Young's modulus and elastic constant C12 of crystals of space group P6_3/mmc

This table shows the Young's modulus and elastic constant C12 of 13 crystals of space group P6_3/mmc. None of the values is measured: all were calculated in the unnamed plane-wave code with PBE.

| crystal | Young's modulus (GPa) | C12 (GPa) |
|---|---|---|
| GaInSe3 | 44 | 59 |
| GaInS3 | 70 | 72 |
| KBa3Ru2O9 | 71 | 47 |
| Li2AuP | 74 | 82 |
| ScTl3C3 | 93 | 83 |
| Ca3BAsO3 | 104 | 42 |
| ScIn3C3 | 168 | 103 |
| GaInO3 | 191 | 136 |
| AlCuO2 | 207 | 73 |
| AlW3C2 | 265 | 163 |
| ScGa3C3 | 281 | 95 |
| WMoN2 | 516 | 237 |
| C | 1120 | 96 |

If we compare the elastic constant C12 with the Young's modulus, we see a general tendency for a higher elastic constant C12 to come with a higher Young's modulus. The tendency is not without exceptions. Compare GaInS3 with Ca3BAsO3: the elastic constant C12 of GaInS3, 72 GPa, is higher than the 42 GPa of Ca3BAsO3, and yet the Young's modulus of GaInS3, 70 GPa, is lower than that of Ca3BAsO3, 104 GPa.

The same kind of exception appears for GaInO3 and ScGa3C3. Although the elastic constant C12 of GaInO3 (136 GPa) is higher than that of ScGa3C3 (95 GPa), the Young's modulus of GaInO3 (191 GPa) is lower than that of ScGa3C3 (281 GPa). ScGa3C3 and C have nearly the same elastic constant C12 (95 GPa and 96 GPa), but clearly different Young's moduli: 281 GPa and 1120 GPa. Among the crystals in the table, WMoN2 has the highest elastic constant C12 (237 GPa), and Ca3BAsO3 has the lowest elastic constant C12 (42 GPa). The series GaInO3 136 GPa, GaInS3 72 GPa, GaInSe3 59 GPa differs in a single element, taken further down the same group each time. Along it the elastic constant C12 drops at every step.